A table of formation energy and density for crystals of three elements

Below are the formation energy and density of 14 crystals of three elements. Each value comes from a PET-MAD-S 1.6 calculation carried out in UPET.

```
crystal	structure	formation energy (eV/atom)	density (g/cm³)
Y2AlP3	P-6m2	-1.14	3.900
Sc3Al2N5	C2/m	-1.83	4.228
InAuPd2	Heusler	-0.45	13.008
LaAlHg2	Heusler	-0.40	9.794
Y2AlIn5	I4/mmm	-0.50	6.860
YAuS2	P3m1	-1.27	5.979
Hf3CuN4	Pm-3m	-1.47	12.208
NaBeAs	half-Heusler	-0.22	3.605
Ge7Te6Se	R3	-0.05	5.857
MgZnSe2	P3m1	-1.15	4.188
TiAl6Ru3	Amm2	-0.60	6.028
Zr2CN	P-6m2	-1.41	6.878
Mg5TeS4	R-3m	-1.52	3.261
Al3Ga2Sb5	R3m	-0.25	4.700
```

Knowing the density of one of these crystals tells us little about its formation energy.